Distance to the site's neighbours and maximum gap near the Fermi level for point defects in crystals that contain sulfur

Calculations with PBE in SIESTA provided the distance to the site's neighbours and maximum gap near the Fermi level for the 12 point defects in crystals that contain sulfur in the following table.

```
crystal,crystal structure,defect,mean distance to neighbours (Å),max. gap near the Fermi level (eV)
ZnCd3Se2S2,Pm,"16.7% In, +1.2% biaxial strain in the (001) plane",2.68,0.434
Cd5TeSe2S2,I-4m2,10% Ga,2.70,0.387
Pb2SeS,P4/nmm,25% P,3.03,0.252
NaLuS2,R-3m,"Sr-doped, cell of 28 atoms",2.91,2.432
HfZnCu2S4,I-4,"Co-doped, cell of 32 atoms",2.28,0.380
MgPbSeS,R3m,"As-doped, cell of 28 atoms",2.81,0.820
CdS2,Pa-3,6.25% Cl,2.74,0.990
Zr3HfS8,Pm,"Y-doped, cell of 24 atoms",2.75,1.104
Be3HgS4,Cm,16.7% Ga,2.46,1.077
CrCuS2,R3m,"Zn-doped, cell of 28 atoms",2.61,0.676
MgCd2S3,Pmn2_1,8.33% Sb,2.79,0.695
ZrSnS4,–,"16.7% Ga, sheet",2.62,0.388
```

No clear connection between distance to the site's neighbours and maximum gap near the Fermi level appears in these data. Among these crystals, the largest maximum gap near the Fermi level belongs to Sr-doped NaLuS2, at 2.432 eV, and the smallest to Pb2SeS with 25% P, at 0.252 eV.